**Mean nearest-neighbour distance and density of crystals of space group I-4m2 from calculation**

For 10 crystals of space group I-4m2, we calculated the mean nearest-neighbour distance and density with RPBE, using SIESTA. The results are given below. The mean atomic mass follows from the formula alone and does not depend on the calculations.

| crystal | mean nearest-neighbour distance (Å) | density (g/cm³) | mean atomic mass (u) |
|---|---|---|---|
| CdNiPCl | 2.51 | 4.86 | 59.38 |
| CoPtB2 | 2.01 | 11.95 | 68.91 |
| GeSn3C2 | 2.36 | 5.86 | 75.46 |
| Sc2GeTe4 | 2.94 | 5.17 | 96.13 |
| ScGeSbS4 | 2.66 | 3.73 | 52.51 |
| Al3Sb2P | 2.58 | 3.58 | 59.24 |
| In3Sb2P | 2.79 | 4.98 | 103.16 |
| CaNiPCl | 2.53 | 3.28 | 41.30 |
| GeBiSbS4 | 2.81 | 4.91 | 75.94 |
| Ca2CrWO8 | 1.85 | 4.00 | 37.00 |

- A higher density is, in most cases, accompanied by a higher mean atomic mass.
- Compared with In3Sb2P, CoPtB2 has a higher density (11.95 g/cm³ against 4.98 g/cm³) but a lower mean atomic mass (68.91 u against 103.16 u), contrary to the trend.
- Despite its heavier atoms, In3Sb2P has the lower density. Its volume per atom is 34.431 Å³, compared with 9.577 Å³ for CoPtB2.
- The highest density in the set belongs to CoPtB2, at 11.95 g/cm³, while CaNiPCl has the lowest density, at 3.28 g/cm³.